# Computed values of volume per atom and density for crystals of three elements

In the following table I have gathered the volume per atom and density of 9 crystals of three elements, which were obtained from PET-OMAD-S calculations carried out in UPET. Unlike the other columns, the mean atomic mass was not calculated but taken from the formula of each crystal.

```
crystal   structure  mean atomic mass (u)  volume per atom (Å³)  density (g/cm³)
WMo3N4        P-3m1                 65.96                  9.87           11.103
Hf3SnO8        Immm                 65.18                 12.34            8.768
LiPd2Si     Heusler                 61.97                 12.62            8.155
LiGa2Rh     Heusler                 62.32                 13.39            7.727
CaFe2As2     I4/mmm                 60.32                 15.81            6.337
HfSi3O8        C2/m                 32.56                  8.90            6.077
GaInSb2       I-42d                107.02                 31.42            5.656
In3SbAs2      I-4m2                102.68                 30.30            5.628
Ti3CN2         Immm                 30.60                  9.46            5.371
```

In most cases, the crystals with a higher mean atomic mass are also the ones whose volume per atom is larger, so the two properties tend to rise together. WMo3N4 does not follow this trend, however: its mean atomic mass is higher than that of CaFe2As2 (65.96 u against 60.32 u), yet its volume per atom, 9.87 Å³, is smaller than the 15.81 Å³ of CaFe2As2. The volume per atom ranges from 8.90 Å³ for HfSi3O8, which has the smallest volume per atom, up to 31.42 Å³ for GaInSb2, which has the largest volume per atom.